Calculated outward shift of the neighbours, defect formation energy and maximum shift of a host atom of point defects in crystals that contain molybdenum

These are my PET-OMAD-S results from UPET 0.3.1 for 18 point defects in crystals that contain molybdenum, listing the outward shift of the neighbours, defect formation energy and maximum shift of a host atom of each.

```
crystal	crystal structure	defect	mean outward shift of neighbours (Å)	defect formation energy (eV)	max. shift of a host atom (Å)
WMoPb2O8	I-4	Pb vacancy (site 2 of 2), cell of 23 atoms	0.25	5.1	0.800
AlMoB	Cmcm	Al-on-B antisite, cell of 30 atoms	0.15	2.7	0.180
ZrHfMoN3	P3m1	N vacancy (site 1 of 6), cell of 47 atoms	0.02	3.5	0.027
CrMoCN	P-6m2	C-on-N antisite, cell of 32 atoms	0.00	1.1	0.016
W2MoSi4Ge2	Cm	Mo-on-Ge antisite (next to 3 Ge, 3 Mo, 2 Si and 2 W), cell of 27 atoms	-0.01	2.0	0.048
W3MoSi6Ge2	Pm	Si vacancy (next to 1 Mo, 5 Si and 4 W), cell of 23 atoms	-0.01	2.4	0.150
PtMo	WC type	Mo vacancy, −1% biaxial strain in the (0001) plane, cell of 35 atoms	-0.02	1.7	0.033
TiMo6	C2/m	Mo vacancy (next to 8 Mo), cell of 27 atoms	-0.02	3.1	0.039
Mo3B2	P4/mbm	Mo vacancy (12-fold site), cell of 29 atoms	-0.02	1.7	0.057
TiNb2MoSi8	C222	Si vacancy (next to 1 Mo, 3 Nb, 9 Si and 1 Ti), cell of 23 atoms	-0.03	1.9	0.143
Al2Mo	P4/mmm	Mo vacancy, +0.75% biaxial strain in the (001) plane, cell of 47 atoms	-0.03	1.6	0.081
W3Mo5N8	Cm	N vacancy (site 6 of 6), cell of 31 atoms	-0.03	2.2	0.137
Zr2Rh3Mo	R-3m	Zr vacancy, cell of 23 atoms	-0.04	3.1	0.431
ReMo	R-3m	Mo vacancy, cell of 31 atoms	-0.05	2.6	0.077
Ti2AlMo	Heusler	Al vacancy, cell of 31 atoms	-0.08	2.8	0.076
HfMoN2	P-6m2	N vacancy (next to 3 Hf and 2 Mo), cell of 31 atoms	-0.08	2.3	0.136
ZrHf3Mo8	R3m	Mo vacancy (site 2 of 4), cell of 35 atoms	-0.08	2.8	0.104
Re3MoTe4S4	R3m	S-on-Re antisite, cell of 48 atoms	-0.09	2.7	0.233
```

I get the largest outward shift of the neighbours for the Pb vacancy in WMoPb2O8, 0.25 Å, and the smallest outward shift of the neighbours for the S-on-Re antisite in Re3MoTe4S4, -0.09 Å. I can't see any clear relation between the outward shift of the neighbours and the maximum shift of a host atom in this table. I get a mean outward shift of the neighbours of 0.05 Å for the 4 crystals that contain tungsten and -0.03 Å for all others.

The defects are neutral, and their energies refer to atoms exchanged with the pure elements.